On the density of states near the Fermi level and mean nearest-neighbour distance of crystals that contain tantalum

The following table gathers calculated density of states near the Fermi level and mean nearest-neighbour distance for 10 crystals that contain tantalum. The calculations were performed in VASP at the mBEEF level. The mean atomic mass is not a result of the calculations but follows directly from the chemical formula.

```
crystal      structure  mean atomic mass (u)  DOS within 0.2 eV of the Fermi level (states/eV per atom)  mean nearest-neighbour distance (Å)
TaNb6           I4/mmm                   105                                                        1.5                                 2.83
Ta3Nb2          I4/mmm                   146                                                        1.4                                 2.83
TaSn       zinc blende                   150                                                        1.1                                 2.70
TaGe       zinc blende                   127                                                        0.7                                 2.49
BaTa2PbO6       P4/mmm                    80                                                        0.3                                 2.20
Hf3TaN4         P4/mmm                    97                                                        0.3                                 2.20
BaCaTa2O6       P4/mmm                    64                                                        0.2                                 2.17
Ba2TaFeO6       P4/mmm                    61                                                        0.2                                 2.15
TaP            WC type                   106                                                        0.2                                 2.51
TaFePb2O6       P4/mmm                    75                                                        0.1                                 2.12
```

In most cases, the crystal with the higher density of states near the Fermi level of a given pair is also the one with the larger mean nearest-neighbour distance. Compare BaTa2PbO6 with TaP. With 0.3 states/eV per atom against 0.2 states/eV per atom, BaTa2PbO6 has a higher density of states near the Fermi level, yet its mean nearest-neighbour distance of 2.20 Å is smaller than the 2.51 Å of TaP. The extremes of density of states near the Fermi level are found in TaNb6 (1.5 states/eV per atom) and TaFePb2O6 (0.1 states/eV per atom).